# Notes on crystals that contain silicon: maximum zone-centre phonon frequency without LO shift, minimum optical phonon frequency and density of states near the Fermi level

The table below covers 6 crystals that contain silicon. Its columns give the maximum zone-centre phonon frequency without LO shift, minimum optical phonon frequency and density of states near the Fermi level. None of these values was measured. They come from r2SCAN calculations in VASP 6.6.1. Mean atomic mass comes straight from the chemical formula, not from the calculations.

```
crystal                mean atomic mass (u)  max. phonon at Γ, no LO shift (cm⁻¹)  min. optical phonon at Γ (cm⁻¹)  DOS within 0.2 eV of the Fermi level (states/eV per atom)
Si3C (P-4m2)                             24                                632.53                              205                                                        0.1
MnAgSi (half-Heusler)                    64                                234.24                              182                                                        0.3
TiSi (Pnma)                              38                                464.94                              175                                                        0.3
PtRhSi (half-Heusler)                   109                                357.16                              213                                                        0.3
Si3Ge (R-3m)                             39                                524.90                               58                                                        0.4
Si3Sn (R-3m)                             51                                499.50                               14                                                        0.5
```

Compare the density of states near the Fermi level with the minimum optical phonon frequency. On the whole, a higher density of states near the Fermi level comes with a lower minimum optical phonon frequency. The tendency does not always hold. For PtRhSi the density of states near the Fermi level is 0.3 states/eV per atom, for Si3C it is 0.1 states/eV per atom. The minimum optical phonon frequency of PtRhSi is 213 cm⁻¹, which is higher than the 205 cm⁻¹ of Si3C. The highest density of states near the Fermi level belongs to Si3Sn (0.5 states/eV per atom). The lowest density of states near the Fermi level belongs to Si3C (0.1 states/eV per atom).